### Data: densities of states near the Fermi level of crystals that contain tellurium

The following 9 crystals that contain tellurium are listed with their densities of states near the Fermi level, as calculated in VASP 6.6.1 with TPSS. Before these calculations, all structures had been relaxed with rev-vdW-DF2. Mean atomic mass is fixed by the formula and is not a calculated quantity.

| crystal | structure | mean atomic mass (u) | DOS within 0.2 eV of the Fermi level (states/eV per atom) |
|---|---|---|---|
| Ga2Te2Se | R-3m | 94.7 | 0.40 |
| GaGe2SbTe5 | P3m1 | 108.3 | 0.27 |
| SnTeSe | P6_3mc | 108.4 | 0.59 |
| MoSnTe4 | P-6m2 | 120.8 | 0.39 |
| CdSnTe2 | P4mm | 121.6 | 0.36 |
| TaMoTe4 | P-6m2 | 131.2 | 0.54 |
| ReMoTe4 | P-6m2 | 132.1 | 0.50 |
| ReSnTe4 | P3m1 | 135.9 | 0.83 |
| TaBiTe4 | P-6m2 | 150.1 | 0.88 |

Of the crystals listed, TaBiTe4 has the highest density of states near the Fermi level and GaGe2SbTe5 the lowest. The table shows a tendency toward a higher density of states near the Fermi level in crystals with a higher mean atomic mass. The tendency does not hold for CdSnTe2 and Ga2Te2Se. Although the mean atomic mass of CdSnTe2 (121.6 u) is higher than that of Ga2Te2Se (94.7 u), its density of states near the Fermi level (0.36 states/eV per atom) is lower than that of Ga2Te2Se (0.40 states/eV per atom). The same departure occurs for ReMoTe4 relative to SnTeSe: with mean atomic mass at 132.1 u against 108.4 u, the density of states near the Fermi level of ReMoTe4 is lower, at 0.50 states/eV per atom against 0.59 states/eV per atom. GaGe2SbTe5 and SnTeSe have nearly the same mean atomic mass (108.3 u and 108.4 u) but clearly different densities of states near the Fermi level (0.27 states/eV per atom and 0.59 states/eV per atom).